### Band gap, ionisation energy and surface energy of films that contain barium

For 11 films that contain barium, the band gap, ionisation energy and surface energy were calculated with r2SCAN in the unnamed plane-wave code and are given in the table.

```
crystal          crystal structure    film  band gap (eV)  ionisation energy (eV)  surface energy (J/m²)
BaSrO2(11-20)                 R-3m   9.6 Å           1.92                   2.883                    1.1
Ba2ZnAsN(010)               P2_1/m   6.2 Å           0.48                   3.034                    0.9
Ba3IrO6(010)                  C2/m   6.0 Å           0.78                   3.492                    0.7
Ba2ZrO4(100)                I4/mmm   4.2 Å           3.27                   3.992                    0.8
BaMg2As2(11-20)              P-3m1   8.9 Å           1.71                   4.177                    0.7
Ba3Lu2O6(101)               I4/mmm   8.4 Å           3.08                   4.229                    0.8
Ba2HfSe4(100)               I4/mmm   5.1 Å           2.02                   4.891                    0.3
Ba2Sn3O8(110)                 C2/m   5.7 Å           2.55                   5.030                    0.9
BaTiAg2S4(010)                I222   3.5 Å           1.94                   5.949                    0.3
BaZnF4(010)                 Cmc2_1  21.8 Å           5.39                   7.538                    0.3
BaMgF4(010)                 Cmc2_1  21.9 Å           7.62                   8.508                    0.4
```

A larger band gap mostly goes with a higher ionisation energy in this table. The tendency does not hold for Ba2ZrO4(100) and BaTiAg2S4(010). Although Ba2ZrO4(100) has a larger band gap, 3.27 eV against 1.94 eV, its ionisation energy of 3.992 eV is lower than the 5.949 eV of BaTiAg2S4(010).

The tendency likewise fails for BaSrO2(11-20) and Ba3IrO6(010). With 1.92 eV, BaSrO2(11-20) exceeds Ba3IrO6(010) (0.78 eV) in band gap, yet the ionisation energy of BaSrO2(11-20) (2.883 eV) is lower than that of Ba3IrO6(010) (3.492 eV). With a band gap of 1.92 eV, BaSrO2(11-20) is close to BaTiAg2S4(010) at 1.94 eV. The ionisation energy of BaSrO2(11-20), 2.883 eV, differs clearly from the 5.949 eV of BaTiAg2S4(010).